We consider 13 crystals of space group P3m1. Their minimum direct gaps were computed in VASP at the G0W0@PBEsol level and are listed below. A prior relaxation with PBE provided the crystal structures. One column differs in kind. The mean atomic mass follows from the formula and is not a calculated result.

| crystal | minimum direct gap (eV) | mean atomic mass (u) |
|---|---|---|
| LaYO3 | 6.2 | 55.16 |
| YScO3 | 5.9 | 36.37 |
| Al3BN4 | 5.7 | 18.47 |
| LaScO3 | 5.5 | 46.37 |
| AlGa2B3N6 | 4.1 | 23.57 |
| TlAuSnF6 | 3.9 | 70.45 |
| YAl3N4 | 3.7 | 28.23 |
| YScInN3 | 2.9 | 48.45 |
| Al2AsP | 2.5 | 39.96 |
| InAlN2 | 1.8 | 42.45 |
| ScCuTe2 | 1.5 | 90.93 |
| ScGaIn2N4 | 1.4 | 50.04 |
| Ga2InB3N6 | 1.4 | 30.89 |

We may divide the table into two groups. The 3 crystals that contain oxygen have a mean minimum direct gap of 5.9 eV. The others have one of 2.9 eV. In this table, the mean atomic mass and the minimum direct gap show no clear relation.